The surface energy and work function of 11 films with (001) faces were computed in GPAW at the r2SCAN level and are listed here.

```
crystal	crystal structure	film	surface energy (J/m²)	work function (eV)
Pt(001)	fcc	7.8 Å	2.02	5.652
CoSi(001)	P2_13	13.2 Å	2.08	4.564
Cu6Ag(001)	C2/m	17.2 Å	1.90	4.333
IrGe(001)	Pnma	12.5 Å	1.64	4.703
TiNbSi4(001)	C2/m	14.3 Å	1.58	4.433
LaC2(001)	I4/mmm	9.8 Å	0.91	3.921
PtGe2(001)	Pnnm	7.3 Å	1.14	4.655
Rh(001)	fcc	5.7 Å	2.49	4.906
RhRu2(001)	C2/m	18.4 Å	2.55	4.900
In(001)	bcc	9.3 Å	0.40	4.016
YSe(001)	rock salt	14.2 Å	0.47	2.769
```

At 2.55 J/m², the surface energy of RhRu2(001) is the highest in the set, and at 0.40 J/m², that of In(001) is the lowest. Where the work function is larger, the surface energy is usually higher too. PtGe2(001) and Cu6Ag(001) run against this tendency: PtGe2(001) has the larger work function (4.655 eV against 4.333 eV), yet its surface energy is lower, 1.14 J/m² against 1.90 J/m². Pt(001) and RhRu2(001) form a further exception. The work function of Pt(001), 5.652 eV, is larger than the 4.900 eV of RhRu2(001), but its surface energy, 2.02 J/m², is lower than the 2.55 J/m² of RhRu2(001). With almost equal work functions of 4.564 eV and 4.655 eV, the crystals CoSi(001) and PtGe2(001) still differ in surface energy, at 2.08 J/m² and 1.14 J/m².